Work function, mean nearest-neighbour distance and density of states near the Fermi level of films that contain thorium

Using the unnamed code with PBEsol, the work function, mean nearest-neighbour distance and density of states near the Fermi level were calculated for 14 films that contain thorium. The table below shows what came out.

```
crystal	crystal structure	film	work function (eV)	mean nearest-neighbour distance (Å)	DOS within 0.2 eV of the Fermi level (states/eV per atom)
ThRh2Si2(100)	I4/mmm	4.1 Å	4.5	2.4428	0.886
ThZr2Cd6(11-20)	–	8 Å, Zr at the surface	4.3	2.9705	1.395
ThNi2P2(100)	P4/nmm	6.1 Å	4.1	2.3700	0.621
ThCd2(11-20)	–	8 Å, Th at the surface	4.0	3.0524	1.095
ThCo2Sn2(100)	P4/nmm	4.4 Å	3.9	2.4692	0.930
ThAg2(11-20)	P6/mmm	7.2 Å	3.8	2.9064	1.208
ThPb3(111)	–	11 Å, Pb at the surface	3.7	3.2768	0.809
Th3Y(111)	Cu3Au type	11.5 Å	3.7	3.4180	1.363
Th3Na(111)	Cu3Au type	8.6 Å	3.6	3.3961	1.873
Th2AlCu3(10-11)	–	10 Å, Al at the surface	3.5	2.6420	0.733
Th2ZnCu3(10-11)	–	10 Å, Zn at the surface	3.4	2.6406	0.774
ThPb(11-20)	–	9 Å, Pb at the surface	3.3	3.3156	0.879
ThReB4(010)	Cmmm	9.5 Å	3.2	2.0134	0.450
ThNi(100)	Pnma	6.9 Å	2.8	2.6713	0.949
```

Of all the crystals in the table, Th3Y(111) has the largest mean nearest-neighbour distance, at 3.4180 Å, and ThReB4(010) has the smallest mean nearest-neighbour distance, at 2.0134 Å. There is a tendency in the table: where the mean nearest-neighbour distance is larger, the density of states near the Fermi level is usually higher as well. It is a tendency, not a strict law, so some crystals may not follow it. ThPb3(111) does not follow this pattern. Its mean nearest-neighbour distance of 3.2768 Å is larger than the 2.6713 Å of ThNi(100), yet its density of states near the Fermi level, 0.809 states/eV per atom, is lower than that of ThNi(100) (0.949 states/eV per atom). We find another exception in ThPb(11-20) and ThAg2(11-20). Although the mean nearest-neighbour distance is larger for ThPb(11-20) (3.3156 Å) than for ThAg2(11-20) (2.9064 Å), the density of states near the Fermi level of ThPb(11-20), 0.879 states/eV per atom, is lower than that of ThAg2(11-20), which is 1.208 states/eV per atom.